Calculated density of states near the Fermi level and work function of films that contain aluminium

Below are 13 films that contain aluminium, each with its density of states near the Fermi level and work function as calculated with RPBE in SIESTA 5.4.2. A relaxation with PBEsol precedes these calculations and supplies the crystal structures.

| crystal | crystal structure | film | DOS within 0.2 eV of the Fermi level (states/eV per atom) | work function (eV) |
|---|---|---|---|---|
| Ti2TaAl3(110) | Pmmm | 9.2 Å | 0.92 | 4.090 |
| AlFe(110) | – | 8 Å, Al at the surface | 0.88 | 4.295 |
| Hf3AlN(110) | Cmcm | 12.6 Å | 0.71 | 2.782 |
| Al4Ni3(001) | C2/m | 6.2 Å | 0.64 | 4.108 |
| Al2CoIr(110) | Heusler | 8.3 Å | 0.62 | 4.685 |
| AlFeCo2(110) | – | 8 Å, Al at the surface | 0.58 | 4.442 |
| Zn2Al21Ag5(11-20) | – | 10 Å, Zn at the surface | 0.45 | 3.777 |
| Al21Ag5Hg2(11-20) | – | 10 Å, Hg at the surface | 0.44 | 3.805 |
| Al3Ag(11-20) | – | 10 Å, Ag at the surface | 0.43 | 3.837 |
| Al2CuRh(110) | P4/mmm | 8.4 Å | 0.42 | 4.440 |
| TiAl2(010) | Cmmm | 6.0 Å | 0.42 | 3.895 |
| TaAl3(100) | I4/mmm | 15.3 Å | 0.32 | 3.994 |
| Al2CuAu(100) | P2_1/m | 18.6 Å | 0.25 | 4.137 |

We find no clear link between the work function and the density of states near the Fermi level in this set. For Ti2TaAl3(110) and Al2CuAu(100), the density of states near the Fermi level differs clearly (0.92 states/eV per atom and 0.25 states/eV per atom), although the work function is nearly the same (4.090 eV and 4.137 eV).